## Results for point defects in crystals that contain phosphorus: distance to the site's neighbours and change in volume per atom

Calculations with PBEsol in Quantum ESPRESSO have given us the distance to the site's neighbours and change in volume per atom of 9 point defects in crystals that contain phosphorus, which are set out in the table below.

```
crystal     crystal structure                      defect  mean distance to neighbours (Å)  change in volume (%)
GaB4P2N3                  R3m  Pb-doped, cell of 40 atoms                             2.14                   3.0
AlGaAsP                   R3m  Fe-doped, cell of 28 atoms                             2.35                  -0.6
GaP               zinc blende                    6.25% Ge                             2.40                   0.8
GaIn3P4                   R3m  Pb-doped, cell of 32 atoms                             2.65                   1.4
Rb3KZnP2                  R3m                      25% Se                             2.36                   5.1
Nb2PC                P6_3/mmc                    12.5% As                             2.61                   0.7
AlGa2In3P6                 Cm  Pb-doped, cell of 36 atoms                             2.68                   2.5
Al2Ga4P3N3               P3m1  Cd-doped, cell of 36 atoms                             2.20                   0.5
Nb3AsP2                    Cm                       25% C                             2.39                  -3.0
```

Of all the entries, Pb-doped AlGa2In3P6 shows the largest distance to the site's neighbours, namely 2.68 Å, and Pb-doped GaB4P2N3 the smallest, namely 2.14 Å. The change in volume per atom and the distance to the site's neighbours do not appear to be connected in any clear way for these crystals.